### Crystals of space group F-43m that contain fluorine: density and volume per atom

The density and volume per atom of 9 crystals of space group F-43m that contain fluorine in this table come from PBE calculations in VASP.

```
crystal	density (g/cm³)	volume per atom (Å³)
NiCuF4	4.96	11.1
TaF4	7.66	11.1
PdGeF4	5.98	11.8
CaZrF4	4.59	12.5
HoHgF4	9.17	13.3
YGeF5	3.74	16.3
KZnF3	3.15	17.0
Ge5F	5.57	19.0
NaTa4F	10.24	20.7
```

No clear trend links the density to the volume per atom in these crystals. Density follows from two numbers: mean atomic mass and volume per atom. Divide the first, in u, by the second, in Å³, and multiply by 1.6605 to obtain g/cm³.